**Crystals that contain cobalt: Sommerfeld coefficient and maximum lasting d-shell moment**

Here are calculated values for 10 crystals that contain cobalt, covering Sommerfeld coefficient and maximum lasting d-shell moment, obtained with PBEsol+DMFT using w2dynamics. The geometries used here come from an earlier relaxation with r2SCAN. DMFT describes the paramagnet at 600 K.

| crystal | structure | Sommerfeld coefficient γ (mJ/(K²·mol of atoms)) | max. lasting moment of a d shell (μB) |
|---|---|---|---|
| Co2NiPt12 | I4/m | 9.955 | 1.679 |
| CoCu7 | P-6m2 | 4.450 | 1.134 |
| Ti2Co3PtIr2 | C2/m | 3.345 | 0.433 |
| In4CoPd | P4/mmm | 1.895 | 0.395 |
| In8CoCuPd2 | I4/mmm | 1.476 | 0.319 |
| CoSi | CsCl type | 3.338 | 0.263 |
| CoCuSn4 | P4/mmm | 1.246 | 0.176 |
| TiCo2Si2 | I4/mmm | 1.548 | 0.156 |
| Co3IrSi4 | R3 | 0.429 | 0.078 |
| Al4CoCu | C2/m | 0.827 | 0.065 |

There is a general tendency for the Sommerfeld coefficient to be larger where the maximum lasting d-shell moment is larger, with some exceptions. The trend breaks for In4CoPd relative to CoSi, where a larger maximum lasting d-shell moment (0.395 μB rather than 0.263 μB) comes with a Sommerfeld coefficient that is smaller, namely 1.895 mJ/(K²·mol of atoms) rather than 3.338 mJ/(K²·mol of atoms). Of all the entries, Co2NiPt12 shows the largest Sommerfeld coefficient (9.955 mJ/(K²·mol of atoms)) and Co3IrSi4 the smallest (0.429 mJ/(K²·mol of atoms)).